## Effective electron mass, effective hole mass, formation energy and band gap of crystals of space group Fm-3m

This table holds calculated values for 12 crystals of space group Fm-3m. It gives their effective electron mass, effective hole mass, formation energy and band gap. PBEsol in VASP was used. These calculations do not show whether all of these crystals can be made. Some exist only on paper.

```
crystal     electron mass (mₑ)  hole mass (mₑ)  formation energy (eV/atom)  band gap (eV)
Sr2HfSnO6                  0.3            1.16                      -2.913            4.0
LaTaPb2O6                  0.3            0.52                      -2.244            1.6
LaTaSn2O6                  0.3            0.44                      -2.127            1.2
K2AgSbCl6                  0.3            0.35                      -1.250            1.1
Cs2LiBiCl6                 0.7            1.52                      -1.663            3.5
LuYAl2O6                   0.4            0.73                      -3.310            2.9
KLi2InF6                   0.7            1.86                      -2.372            4.5
ScInTl2F6                  0.5            1.30                      -2.559            1.8
K2TlBiCl6                  0.3            0.17                      -1.350            1.7
K3SbCl6                    0.6            1.38                      -1.506            3.3
Li3Bi                      0.4            0.22                      -0.570            0.4
Cs2AgBiBr6                 0.3            0.35                      -1.261            1.1
```

The effective hole mass ranges from 0.17 mₑ for K2TlBiCl6 to 1.86 mₑ for KLi2InF6. The effective hole mass and the band gap tend to rise together. A larger effective hole mass mostly goes with a larger band gap. Compare K2AgSbCl6 and K2TlBiCl6. K2AgSbCl6 has a larger effective hole mass, 0.35 mₑ against 0.17 mₑ. Yet its band gap is smaller, 1.1 eV against 1.7 eV.